## How crystals that contain lanthanum compare in volume per atom, density of states near the Fermi level and density

What follows are the calculated volume per atom, density of states near the Fermi level and density of 12 crystals that contain lanthanum. The method was RPBE, and the program was GPAW. Unlike the other columns, the mean atomic mass is not a calculated value. It is read off the formula.

```
crystal             volume per atom (Å³)  DOS within 0.2 eV of the Fermi level (states/eV per atom)  density (g/cm³)  mean atomic mass (u)
LaPb3 (Cu3Au type)                31.806                                                      0.708              9.9                190.13
LaBi3 (Cu3Au type)                32.620                                                      0.597              9.7                191.46
LaPd3 (Cu3Au type)                19.572                                                      0.255              9.7                114.54
LaPd2As2 (I4/mmm)                 20.448                                                      0.349              8.1                100.32
LaBi (rock salt)                  38.035                                                      0.124              7.6                173.94
LaNi2Sn2 (I4/mmm)                 21.713                                                      0.809              7.6                 98.74
LaIrSi3 (I4mm)                    18.634                                                      0.330              7.4                 83.08
LaPd2Si2 (I4/mmm)                 18.950                                                      0.521              7.1                 81.58
LaNi2P2 (I4/mmm)                  15.927                                                      0.420              6.6                 63.65
LaFe2Si2 (I4/mmm)                 16.770                                                      0.764              6.1                 61.35
LaMn2Si2 (I4/mmm)                 17.599                                                      0.643              5.8                 60.99
LaAl4 (I4/mmm)                    21.835                                                      0.515              3.8                 49.37
```

Look down the table, and a pattern appears. A higher mean atomic mass generally goes with a larger volume per atom. The tendency does not hold for LaIrSi3 and LaAl4. Of the two, LaIrSi3 has the higher mean atomic mass, at 83.08 u compared with 49.37 u. But its volume per atom of 18.634 Å³ is smaller than the 21.835 Å³ of LaAl4. The volume per atom is largest for LaBi (38.035 Å³) and smallest for LaNi2P2 (15.927 Å³). Crystals that contain silicon number 4 here. They have a mean volume per atom of 17.988 Å³, while the others have one of 25.244 Å³.